For 6 films with (10-10) faces that contain germanium, the table lists ionisation energy and electron affinity as calculated at the r2SCAN level in the unnamed code.

| crystal | crystal structure | film | ionisation energy (eV) | electron affinity (eV) |
|---|---|---|---|---|
| Ge3Sn(10-10) | P-3m1 | 14.4 Å, H-capped | 4.31 | 3.94 |
| K2Ge2Pb2O7(10-10) | P-3 | 10.0 Å | 4.95 | 2.14 |
| GeC(10-10) | wurtzite | 8.4 Å, H-capped | 4.54 | 1.47 |
| ZrGe2O6(10-10) | P-31m | 12.7 Å | 7.45 | 4.05 |
| GeSn(10-10) | P-3m1 | 7.4 Å, H-capped | 4.30 | 4.21 |
| Ge(10-10) | P6_3/mmc | 3.5 Å, H-capped | 4.99 | 3.09 |

For these crystals, ionisation energy and electron affinity appear unrelated. I find the largest value of electron affinity for GeSn(10-10), 4.21 eV, and the smallest for GeC(10-10), 1.47 eV.